# Minimum direct gap, density and volume per atom of crystals of space group Fm-3m

The minimum direct gap, density and volume per atom reported here for 6 crystals of space group Fm-3m are calculated values. I obtained them with r2SCAN, as implemented in GPAW, and list them in the table. The mean atomic mass column requires no calculation, as it is determined by the formula of each crystal.

| crystal | mean atomic mass (u) | minimum direct gap (eV) | density (g/cm³) | volume per atom (Å³) |
|---|---|---|---|---|
| Cs2InAgF6 | 60.25 | 2.666 | 5.4 | 18.57 |
| Rb2InAgF6 | 50.76 | 2.281 | 4.8 | 17.53 |
| K2InAgF6 | 41.49 | 2.063 | 4.0 | 17.15 |
| Na2InAgF6 | 38.27 | 1.403 | 3.8 | 16.79 |
| Sr2NbInO6 | 47.90 | 4.245 | 5.8 | 13.62 |
| HfTiPb2O6 | 73.68 | 2.937 | 9.3 | 13.12 |

The minimum direct gap and the density broadly go together in this table. A larger minimum direct gap usually comes with a higher density. The trend breaks down for Sr2NbInO6 relative to HfTiPb2O6. Its minimum direct gap is larger, at 4.245 eV against 2.937 eV, but its density is lower, at 5.8 g/cm³ against 9.3 g/cm³. The calculated minimum direct gap is smallest for Na2InAgF6, with 1.403 eV, and largest for Sr2NbInO6, with 4.245 eV.